All 10 films with (010) faces in the table were calculated in VASP with PBE, and the density of states near the Fermi level and mean nearest-neighbour distance given are the resulting values.

```
crystal,crystal structure,film,DOS within 0.2 eV of the Fermi level (states/eV per atom),mean nearest-neighbour distance (Å)
Co2Si(010),Pnma,7.4 Å,0.933,2.3064
ZrSiGe(010),Fdd2,11.4 Å,0.527,2.6390
YbZrSi2(010),Amm2,8.2 Å,0.784,2.6365
RhIrO4(010),Cmmm,9.7 Å,0.724,1.9691
CuAuSn2(010),Imm2,16.0 Å,0.518,2.6794
NbW(010),Cmmm,15.9 Å,0.807,2.7622
TaAl(010),Cmmm,10.5 Å,0.601,2.7884
TaMo(010),Cmmm,11.7 Å,0.831,2.7475
BeAl2Ni3(010),Cmmm,12.0 Å,0.499,2.3514
HfWO4(010),–,"10 Å, O at the surface",0.699,1.9981
```

Across these crystals, the mean nearest-neighbour distance and the density of states near the Fermi level do not appear to be related in any obvious way. Co2Si(010) has the highest density of states near the Fermi level in the table, at 0.933 states/eV per atom, while BeAl2Ni3(010) has the lowest density of states near the Fermi level, at 0.499 states/eV per atom.